Results for crystals that contain iron: net spin moments per atom

Below are the net spin moments per atom of 9 crystals that contain iron. They were calculated, not measured. The method was rSCAN, and the program was VASP 6.6.1. Each crystal structure was first relaxed with PBEsol. The present values were calculated afterwards. Mean atomic masses come from the formulas alone. No calculation was needed for them.

| crystal | structure | mean atomic mass (u) | net moment per atom (μB) |
|---|---|---|---|
| ScFe2BiO6 | R3 | 46.16 | 0.0 |
| NbFeCoSi | F-43m | 58.94 | 0.5 |
| AlFeBi2O6 | R3 | 59.68 | 0.5 |
| FeNi6Pt | P4/mmm | 75.39 | 0.9 |
| FePd2Ir | Heusler | 115.23 | 1.0 |
| ZnFe4GeO8 | F-43m | 34.96 | 1.3 |
| Fe3ReN | Pm-3m | 73.55 | 1.3 |
| MnFe3N | Pm-3m | 47.30 | 2.3 |
| Fe3Pt | Cu3Au type | 90.65 | 2.3 |

The net spin moment per atom and the mean atomic mass show no clear relation in this table. Taken together, the 3 crystals that contain oxygen average 0.6 μB in net spin moment per atom. The remaining crystals average 1.4 μB.